For 17 cadmium-doped crystals I calculated the distance to the site's neighbours and change in volume per atom with PBE, using the unnamed code, and collected the results below.

| crystal | crystal structure | defect | mean distance to neighbours (Å) | change in volume (%) |
|---|---|---|---|---|
| Al3GaO6 | Cm | Cd-doped, cell of 40 atoms | 2.0907 | 3.16 |
| CrFeO3 | R-3 | Cd-doped, cell of 40 atoms | 2.1340 | 1.80 |
| AlGa5N6 | P3m1 | Cd-doped, cell of 48 atoms | 2.1661 | 1.45 |
| InGaZnO4 | R3m | Cd-doped, cell of 49 atoms | 2.1960 | 1.27 |
| LiSiNO | Pca2_1 | Cd-doped, cell of 32 atoms | 2.3215 | 5.09 |
| LuScSi2O7 | C2 | Cd-doped, cell of 44 atoms | 2.3274 | 1.92 |
| Li2TaNbO6 | R3 | Cd-doped, cell of 40 atoms | 2.3625 | 2.77 |
| Sc4In3N7 | C2/m | Cd-doped, cell of 28 atoms | 2.4071 | 0.45 |
| AlGa5P6 | P3m1 | Cd-doped, cell of 48 atoms | 2.5178 | 0.81 |
| MgZn3Hg2S6 | Cm | Cd-doped, cell of 24 atoms | 2.5319 | 2.19 |
| GaAlAs2 | R3m | Cd-doped, cell of 28 atoms | 2.6202 | 1.49 |
| AlGa2In2As5 | R3m | Cd-doped, cell of 40 atoms | 2.6396 | 0.72 |
| Ag8SnSe6 | Pmn2_1 | Cd-doped, cell of 30 atoms | 2.6961 | 0.71 |
| Ga3InSb4 | Cm | Cd-doped, cell of 32 atoms | 2.7894 | −0.46 |
| Hf6NiSb2 | P-62m | Cd-doped, cell of 27 atoms | 3.0060 | 0.04 |
| Ag3Sn | Pmmn | Cd-doped, cell of 32 atoms | 3.0522 | 0.84 |
| In3Sn | Cmmm | Cd-doped, cell of 32 atoms | 3.3639 | −0.40 |

As a rule, though with exceptions, the change in volume per atom is smaller where the distance to the site's neighbours is larger. Compare Cd-doped MgZn3Hg2S6 and Cd-doped InGaZnO4: Cd-doped MgZn3Hg2S6 has a distance to the site's neighbours of 2.5319 Å and Cd-doped InGaZnO4 one of 2.1960 Å, so Cd-doped MgZn3Hg2S6 has the larger distance to the site's neighbours. Its change in volume per atom is larger, though: 2.19 % for Cd-doped MgZn3Hg2S6, 1.27 % for Cd-doped InGaZnO4. Cd-doped LiSiNO and Cd-doped LuScSi2O7 are close in distance to the site's neighbours, 2.3215 Å against 2.3274 Å. In change in volume per atom they sit well apart, 5.09 % against 1.92 %. The distance to the site's neighbours runs from 2.0907 Å for Cd-doped Al3GaO6 up to 3.3639 Å for Cd-doped In3Sn.